Germanium vacancies: outward shift of the neighbours and maximum shift of a host atom

Calculated with LDA in CP2K 2026.2, the outward shift of the neighbours and maximum shift of a host atom of 8 germanium vacancies are set out below.

| crystal | crystal structure | defect | mean outward shift of neighbours (Å) | max. shift of a host atom (Å) |
|---|---|---|---|---|
| SiGe3 | C2/m | Ge vacancy (site 3 of 6), cell of 31 atoms | -0.6 | 2.0 |
| Si4Ge3Sn | Pmm2 | Ge vacancy (next to 2 Ge and 2 Sn), cell of 31 atoms | -0.4 | 0.6 |
| ScGe2SbTe5 | P3m1 | Ge vacancy (site 2 of 2), cell of 35 atoms | 0.0 | 0.4 |
| SiGe5 | Imm2 | Ge vacancy (next to 2 Ge and 2 Si), cell of 29 atoms | -0.3 | 0.4 |
| Si3Ge5 | P3m1 | Ge vacancy (site 5 of 5), cell of 31 atoms | -0.2 | 0.3 |
| SiGe | R3m | Ge vacancy (next to 1 Ge and 3 Si), +2.4% biaxial strain in the (0001) plane, cell of 31 atoms | -0.1 | 0.2 |
| GeSnO2 | P4/nmm | Ge vacancy, cell of 31 atoms | 0.2 | 0.2 |
| GaGe3BiTe6 | R3m | Ge vacancy (site 2 of 3), cell of 32 atoms | 0.0 | 0.2 |

The maximum shifts of a host atom and outward shifts of the neighbours broadly run in opposite directions: crystals with a larger maximum shift of a host atom mostly show a smaller outward shift of the neighbours. The Ge vacancy in ScGe2SbTe5 is an exception: its maximum shift of a host atom is larger than that of the Ge vacancy in Si3Ge5 (0.4 Å against 0.3 Å), yet its outward shift of the neighbours is larger (0.0 Å against -0.2 Å).